Listed below are maximum gap near the Fermi level, substitution energy and distance to the site's neighbours of 7 zinc-doped crystals. Every value was calculated with rev-vdW-DF2 using VASP.

\begin{tabular}{lrrrrr}
\hline
crystal & crystal structure & defect & max. gap near the Fermi level (eV) & substitution energy (eV) & mean distance to neighbours (Å) \\
\hline
GeBi4Se7 & P-3m1 & Zn-doped, cell of 36 atoms & 0.38 & 0.58 & 3.0403 \\
SnBiSbTe4 & R3m & Zn-doped, cell of 28 atoms & 0.40 & 0.35 & 3.2377 \\
GeBi2Sb2Te7 & P3m1 & Zn-doped, cell of 36 atoms & 0.45 & 0.34 & 3.1400 \\
MnPS3 & C2/m & Zn-doped, cell of 30 atoms & 0.85 & -0.15 & 2.5701 \\
CrInCl2O2 & Pmm2 & Zn-doped, cell of 24 atoms & 1.07 & 0.96 & 2.2604 \\
SbI3 & R-3 & Zn-doped, cell of 32 atoms & 1.99 & 0.47 & 2.8695 \\
CdCl2 & R-3m & Zn-doped, cell of 36 atoms & 3.29 & 0.06 & 2.5032 \\
\hline
\end{tabular}

With 3.29 eV, Zn-doped CdCl2 has the largest maximum gap near the Fermi level in the table, while Zn-doped GeBi4Se7 has the smallest, 0.38 eV. In most cases, the distance to the site's neighbours is smaller where the maximum gap near the Fermi level is larger. Zn-doped SnBiSbTe4 runs against this: its maximum gap near the Fermi level is larger than that of Zn-doped GeBi4Se7 (0.40 eV against 0.38 eV), yet its distance to the site's neighbours, 3.2377 Å, is larger than the 3.0403 Å of Zn-doped GeBi4Se7. The 3 crystals that contain bismuth have a mean maximum gap near the Fermi level of 0.41 eV, the others one of 1.80 eV. The defects are neutral, and their energies are for atoms exchanged with the pure elements.